### Overview of minimum direct gaps in crystals of space group P2/c

This page collects the minimum direct gaps of 9 crystals of space group P2/c, as calculated with mBJ in VASP. The geometries used here come from an earlier relaxation with r2SCAN. The mean atomic mass was worked out from the formula of each crystal, not from the calculations.

```
crystal,mean atomic mass (u),minimum direct gap (eV)
LiAuTe4,119.05,0.9
NaAuTe4,121.73,1.1
NbAlO4,30.65,4.1
NbGaO4,37.77,4.1
ScNbO4,33.64,4.2
ZrTiO4,33.85,4.2
MgWO4,45.36,4.3
NbInO4,45.29,4.3
YTaO4,55.64,5.6
```

Across these crystals, the minimum direct gap and the mean atomic mass do not appear to be related in any obvious way. The minimum direct gap is largest for YTaO4 and smallest for LiAuTe4, at 5.6 eV and 0.9 eV respectively.